For 13 crystals that contain oxygen I computed the maximum atomic spin moment, volume per atom and band gap on the k-point mesh with PBE+U. The calculations were carried out in VASP, and the table summarizes the results. A gap below 0.1 eV counts as zero.

\begin{tabular}{lrrr}
\hline
crystal & max. spin moment of an atom (μB) & volume per atom (Å³) & gap on the k-point mesh (eV) \\
\hline
SrV2P2O10 (Fdd2) & 1.09 & 11.9 & 1.80 \\
Ni2BO3F (Pnma) & 1.81 & 9.9 & 3.44 \\
MnNiMo2O8 (C2/m) & 4.57 & 13.3 & 2.11 \\
Mn3PbO7 (P2\_1/m) & 3.47 & 11.8 & 0.00 \\
MnCoP2O8 (P2\_1/m) & 3.85 & 11.8 & 0.72 \\
Li2Nb2Mn2O9 (C2/c) & 3.87 & 11.1 & 1.22 \\
MgNi4O6 (Cmcm) & 1.66 & 9.5 & 0.00 \\
Mn5FeO8 (Cm) & 4.57 & 11.6 & 0.78 \\
MnZnO3 (R-3) & 3.17 & 10.3 & 1.55 \\
MnTlBO3 (P6\_3/mmc) & 4.64 & 12.9 & 2.41 \\
Na4FeNi3O8 (C2/m) & 4.00 & 10.5 & 0.00 \\
Ba4Cr6WO16 (Fmm2) & 2.85 & 19.6 & 1.35 \\
LiCo2C2O7 (Cc) & 2.93 & 12.9 & 1.45 \\
\hline
\end{tabular}

Across this set, the maximum atomic spin moment does not follow the volume per atom in any clear way. Of the crystals in the table, MnTlBO3 has the largest maximum atomic spin moment, 4.64 μB, and SrV2P2O10 has the smallest, 1.09 μB.